Below are 10 crystals that contain phosphorus with their elastic constant C33, elastic constant C44 and longitudinal speed of sound, each calculated with PET-MAD-S 1.6 using UPET 0.3.1.

```json
[
  {"crystal": "SrCaCu2P2 (P-3m1)", "C33 (GPa)": 102.1, "C44 (GPa)": 43.60, "longitudinal speed of sound (km/s)": 5.5},
  {"crystal": "GaInP2 (P-4m2)", "C33 (GPa)": 108.4, "C44 (GPa)": 52.15, "longitudinal speed of sound (km/s)": 5.3},
  {"crystal": "In6SbAs3P2 (P3m1)", "C33 (GPa)": 111.8, "C44 (GPa)": 21.61, "longitudinal speed of sound (km/s)": 4.1},
  {"crystal": "AlGa3P4 (P-4m2)", "C33 (GPa)": 122.8, "C44 (GPa)": 63.52, "longitudinal speed of sound (km/s)": 6.3},
  {"crystal": "CuSiP2 (I-42d)", "C33 (GPa)": 123.2, "C44 (GPa)": 32.06, "longitudinal speed of sound (km/s)": 6.0},
  {"crystal": "AlIn6P7 (R3m)", "C33 (GPa)": 126.6, "C44 (GPa)": 27.73, "longitudinal speed of sound (km/s)": 5.0},
  {"crystal": "GaIn6P7 (R3m)", "C33 (GPa)": 126.9, "C44 (GPa)": 27.56, "longitudinal speed of sound (km/s)": 4.8},
  {"crystal": "Al2GaIn2P5 (R3m)", "C33 (GPa)": 146.8, "C44 (GPa)": 34.45, "longitudinal speed of sound (km/s)": 5.8},
  {"crystal": "Ga5As2P3 (R3m)", "C33 (GPa)": 151.1, "C44 (GPa)": 40.36, "longitudinal speed of sound (km/s)": 5.4},
  {"crystal": "AlB2P3 (I-4m2)", "C33 (GPa)": 265.3, "C44 (GPa)": 112.26, "longitudinal speed of sound (km/s)": 9.6}
]
```

Of all the crystals listed, AlB2P3 has the highest elastic constant C44 (112.26 GPa) and In6SbAs3P2 the lowest (21.61 GPa). If you sort the crystals by longitudinal speed of sound, the elastic constant C44 mostly increases along with it, though a few crystals break the pattern. One exception is CuSiP2, with a longitudinal speed of sound of 6.0 km/s and an elastic constant C44 of 32.06 GPa, compared with GaInP2, with a longitudinal speed of sound of 5.3 km/s and an elastic constant C44 of 52.15 GPa. Its longitudinal speed of sound is higher, but its elastic constant C44 is lower. If we split the table, the 5 crystals that contain indium come to a mean elastic constant C44 of 32.70 GPa, compared with 58.36 GPa for the remaining ones.